Crystals of space group P2/m: volume per atom and minimum optical phonon frequency

The following table contains volume per atom and minimum optical phonon frequency for 9 crystals of space group P2/m. The values were calculated with the unnamed code at the PBEsol level.

```json
[
  {"crystal": "ZrNbTe2Se2", "volume per atom (Å³)": 24.8, "min. optical phonon at Γ (cm⁻¹)": 91.3},
  {"crystal": "ZrTaTe2Se2", "volume per atom (Å³)": 25.0, "min. optical phonon at Γ (cm⁻¹)": 81.9},
  {"crystal": "NaScZn4P4", "volume per atom (Å³)": 17.3, "min. optical phonon at Γ (cm⁻¹)": 81.9},
  {"crystal": "Si3Ge", "volume per atom (Å³)": 20.6, "min. optical phonon at Γ (cm⁻¹)": 76.8},
  {"crystal": "SrCu2N2", "volume per atom (Å³)": 13.6, "min. optical phonon at Γ (cm⁻¹)": 75.2},
  {"crystal": "NaScZn4As4", "volume per atom (Å³)": 19.1, "min. optical phonon at Γ (cm⁻¹)": 60.4},
  {"crystal": "ZrHf3Se8", "volume per atom (Å³)": 24.3, "min. optical phonon at Γ (cm⁻¹)": 46.7},
  {"crystal": "NaScZn4N4", "volume per atom (Å³)": 11.2, "min. optical phonon at Γ (cm⁻¹)": -78.5},
  {"crystal": "TiRu3O8", "volume per atom (Å³)": 10.3, "min. optical phonon at Γ (cm⁻¹)": -110.5}
]
```

Where the minimum optical phonon frequency is higher, the volume per atom is, as a rule, larger too. This tendency is not followed by NaScZn4P4 and ZrHf3Se8. Although NaScZn4P4 has the higher minimum optical phonon frequency (81.9 cm⁻¹ against 46.7 cm⁻¹), its volume per atom is smaller (17.3 Å³ against 24.3 Å³). The minimum optical phonon frequency ranges from −110.5 cm⁻¹ for TiRu3O8 to 91.3 cm⁻¹ for ZrNbTe2Se2. The phonon frequencies are tabulated with imaginary values given a negative sign. Any such value is to be read as a sign that the structure cannot remain stable in this form. Whether each of these crystals can actually be made is not shown by such calculations, and some are known only on paper.